**Comparing gallium-doped crystals by distance to the site's neighbours, maximum gap near the Fermi level and substitution energy**

For 20 gallium-doped crystals, we calculated the distance to the site's neighbours, maximum gap near the Fermi level and substitution energy with r2SCAN, using VASP, and gathered the results in the table.

\begin{tabular}{lrrrrr}
\hline
crystal & crystal structure & defect & mean distance to neighbours (Å) & max. gap near the Fermi level (eV) & substitution energy (eV) \\
\hline
Cu2HgSiTe4 & I-42m & Ga-doped, cell of 32 atoms & 2.624 & 0.309 & -0.748 \\
ZnCuAgSiTe4 & I-4 & Ga-doped, cell of 32 atoms & 2.632 & 0.413 & -0.855 \\
Si5Ge6Sn & Pm & Ga-doped, cell of 24 atoms & 2.435 & 0.471 & 0.107 \\
Si7Ge & P2\_1/m & Ga-doped, cell of 32 atoms & 2.392 & 0.499 & 0.615 \\
MgPbTeSe & R3m & Ga-doped, cell of 28 atoms & 3.131 & 0.597 & 0.986 \\
Mg2SnSe3 & Immm & Ga-doped, cell of 30 atoms & 2.851 & 0.761 & 0.001 \\
Pb3O4 & Pbam & Ga-doped, cell of 28 atoms & 2.322 & 1.141 & -0.149 \\
MgCdS2 & R-3m & Ga-doped, cell of 28 atoms & 2.648 & 1.367 & 1.110 \\
MgSnAsP & I2\_12\_12\_1 & Ga-doped, cell of 32 atoms & 2.427 & 1.433 & 0.411 \\
MgZnCdO3 & P2\_1/m & Ga-doped, cell of 24 atoms & 2.139 & 1.438 & 0.412 \\
MgZn2O3 & P3m1 & Ga-doped, cell of 24 atoms & 1.899 & 1.611 & 0.264 \\
CdGeO3 & R-3c & Ga-doped, cell of 40 atoms & 1.984 & 1.958 & 0.977 \\
GeSn3O8 & Cmmm & Ga-doped, cell of 24 atoms & 1.999 & 1.986 & 1.569 \\
SiGeSnN4 & Imma & Ga-doped, cell of 28 atoms & 2.059 & 2.035 & 0.990 \\
Si3Ge2SnN8 & C2 & Ga-doped, cell of 28 atoms & 1.914 & 2.045 & 3.163 \\
SrTiO3 & cubic perovskite & Ga-doped, cell of 40 atoms & 1.981 & 2.314 & 6.081 \\
HfTiO4 & P2\_12\_12 & Ga-doped, cell of 24 atoms & 2.008 & 3.054 & 6.327 \\
SiGe3O8 & Pmmm & Ga-doped, cell of 48 atoms & 1.923 & 3.210 & 1.302 \\
BaSi6N8O & Imm2 & Ga-doped, cell of 32 atoms & 1.855 & 4.429 & 4.218 \\
ScAlO3 & R3c & Ga-doped, cell of 40 atoms & 1.987 & 5.249 & 3.295 \\
\hline
\end{tabular}

Here maximum gap near the Fermi level and distance to the site's neighbours pull in opposite directions. Where the maximum gap near the Fermi level is larger, the distance to the site's neighbours is usually smaller. Ga-doped HfTiO4 and Ga-doped MgZn2O3 go against this trend. Ga-doped HfTiO4 has the larger maximum gap near the Fermi level (3.054 eV against 1.611 eV), yet its distance to the site's neighbours is larger, at 2.008 Å against 1.899 Å. No crystal in the table exceeds the distance to the site's neighbours of Ga-doped MgPbTeSe, at 3.131 Å, and none falls below that of Ga-doped BaSi6N8O, at 1.855 Å. The defects here are neutral, and their energies refer to atoms exchanged with the pure elements.